### Crystals that contain germanium, calculated minimum direct gaps

For 13 crystals that contain germanium, minimum direct gaps were calculated with r2SCAN+rVV10 using VASP 6.6.1. The results are tabulated below. The underlying structures come from a prior relaxation with PBE. The mean atomic mass is derived from the formula rather than computed.

```
crystal    structure  minimum direct gap (eV)  mean atomic mass (u)
GeSnS2            Cm                      0.3                 63.86
Zr2Si3Ge5        R3m                      0.4                 62.99
SiGe            R-3m                      0.7                 50.36
Si3Ge           C2/m                      1.0                 39.22
SiGeSn2O8       Pmmm                      1.6                 38.84
SiGe5N8        F-43m                      2.3                 35.95
Hf2TiGeO8      P-42m                      3.3                 50.46
GeO2          P6_222                      3.4                 34.88
SiGeO4          Cmmm                      3.6                 27.45
Si2GeN4        I-42d                      3.7                 26.40
GeO2             R32                      3.8                 34.88
Si2GeN4           Pm                      4.1                 26.40
Zr3GeO8        I-42m                      4.7                 39.52
```

The minimum direct gap and the mean atomic mass largely run against each other: a larger minimum direct gap usually comes with a lower mean atomic mass. An exception: the minimum direct gap of Zr3GeO8 is larger than that of GeO2 (P6_222) (4.7 eV against 3.4 eV), whereas its mean atomic mass is higher (39.52 u against 34.88 u).

Zr3GeO8 has the largest minimum direct gap in the table, 4.7 eV. The smallest minimum direct gap, 0.3 eV, belongs to GeSnS2. The mean minimum direct gap is 3.4 eV for the 6 crystals that contain oxygen and 1.8 eV for the remainder.